Crystals of space group R-3m: calculated formation energy, mean nearest-neighbour distance and density

The following table gives calculated values for the formation energy, mean nearest-neighbour distance and density of 11 crystals of space group R-3m. The calculations were carried out in SevenNet with SevenNet-l3i5. The mean atomic mass is included for comparison. It is fixed by the formula and is not a computed result.

| crystal | formation energy (eV/atom) | mean nearest-neighbour distance (Å) | mean atomic mass (u) | density (g/cm³) |
|---|---|---|---|---|
| HfTiC2 | −0.913 | 2.23 | 62.59 | 9.105 |
| Ni3Pb2S2 | −0.338 | 2.37 | 93.51 | 8.510 |
| Nb2VB6 | −0.683 | 1.97 | 33.51 | 6.209 |
| Hf4C3N | −1.245 | 2.29 | 95.50 | 12.815 |
| Y2ScGaN4 | −1.308 | 2.30 | 43.56 | 5.694 |
| Ta6Fe7 | −0.250 | 2.56 | 113.59 | 13.428 |
| MgGeAs2 | −0.112 | 2.70 | 61.69 | 5.033 |
| LuSF | −2.994 | 2.49 | 75.34 | 6.806 |
| InAuSe2 | −0.172 | 2.83 | 117.43 | 8.521 |
| NiIr | 0.016 | 2.59 | 125.46 | 16.165 |
| Li3AgH4F8 | −2.061 | 1.41 | 17.79 | 2.834 |

Among these crystals, the formation energy is highest for NiIr and lowest for LuSF, with values of 0.016 eV/atom and −2.994 eV/atom respectively. The table suggests a connection between formation energy and mean nearest-neighbour distance. Crystals with a higher formation energy usually show a larger mean nearest-neighbour distance as well. Not every crystal fits this picture. For Nb2VB6 the formation energy is −0.683 eV/atom, which is higher than the −2.994 eV/atom of LuSF, but for LuSF the mean nearest-neighbour distance is 2.49 Å, and that of Nb2VB6, 1.97 Å, is smaller.